The table lists 9 crystals that contain germanium with their density and effective hole mass, calculated with r2SCAN+rVV10 in VASP.

```
crystal	density (g/cm³)	hole mass (mₑ)
GeSnPb2F8 (P4mm)	7.000	2.96
Ge3Sn5O8 (P4mm)	6.163	2.80
Ge4Se3S (P-1)	5.065	1.08
ScGe2SbSe5 (P3m1)	5.447	0.84
GeSnSe2 (Pm)	5.679	0.33
GeSnSe2 (Pmn2_1)	5.727	0.28
Mg2SiGeAs4 (I-4)	3.912	0.25
GeBi3SbTe7 (P3m1)	7.154	0.15
Ge4Te3Se (Pm)	5.919	0.13
```

Among these crystals, Mg2SiGeAs4 has the lowest density, 3.912 g/cm³, while that of GeBi3SbTe7 is highest, 7.154 g/cm³. Sorting the crystals by effective hole mass gives no clear pattern in their density.